## Electron affinity, band gap and ionisation energy of films that contain calcium: calculated values

Listed below are 19 films that contain calcium together with their electron affinity, band gap and ionisation energy. These quantities were computed with PBEsol, and the calculations were run in GPAW.

```
crystal,crystal structure,film,electron affinity (eV),band gap (eV),ionisation energy (eV)
Ba2CaF6(11-20),P-3m1,6.3 Å,0.842,5.4,6.2
Rb2CaH4(001),I4/mmm,21.9 Å,1.032,3.0,4.0
SrCaO2(11-20),P-6m2,3.4 Å,1.051,0.8,1.8
Ca2HF3(010),–,"7 Å, H at the surface",1.052,4.7,5.7
Ba2Ca3Cl10(001),–,"10 Å, Ba at the surface",1.164,4.2,5.4
Ca2OsH6(111),Fm-3m,16.5 Å,1.238,2.7,3.9
CaSnO3(0001),R-3,15.2 Å,1.327,3.0,4.4
SrCa3O4(010),C2/m,3.4 Å,1.363,2.3,3.7
CaMgO4(001),P2_1/c,5.2 Å,1.521,3.2,4.7
CaCl2(110),fluorite,7.0 Å,1.703,4.3,6.0
Ca2BrN(11-20),R-3m,3.7 Å,1.840,1.1,2.9
Ca2Sb(100),I4/mmm,4.7 Å,2.393,0.4,2.8
CaSe(110),rock salt,12.5 Å,2.658,1.7,4.4
CaTe(110),rock salt,8.9 Å,2.902,1.5,4.4
BaCaTe2(110),–,"10 Å, Ca at the surface",3.143,1.5,4.6
SrCaAl4Si4(11-20),–,"8 Å, Sr at the surface",3.238,0.2,3.5
CaZn2Sb2(11-20),P-3m1,8.8 Å,3.295,0.7,4.0
CaCdF4(100),C2/m,18.7 Å,3.742,4.3,8.0
Ca6Zn4S5F10(11-20),–,"10 Å, Zn at the surface",3.972,2.5,6.5
```

- Crystals with a higher ionisation energy generally have a larger band gap as well, although the relation is not strict.
- BaCaTe2(110) and Rb2CaH4(001) do not follow the tendency. The ionisation energy is 4.6 eV for BaCaTe2(110) and 4.0 eV for Rb2CaH4(001), so higher for BaCaTe2(110), while the band gap of BaCaTe2(110) (1.5 eV) is smaller than that of Rb2CaH4(001) (3.0 eV).
- The ionisation energy ranges from 1.8 eV for SrCaO2(11-20) to 8.0 eV for CaCdF4(100).
- The 4 crystals that contain fluorine have a mean ionisation energy of 6.6 eV, while the remaining crystals have a mean of 4.0 eV.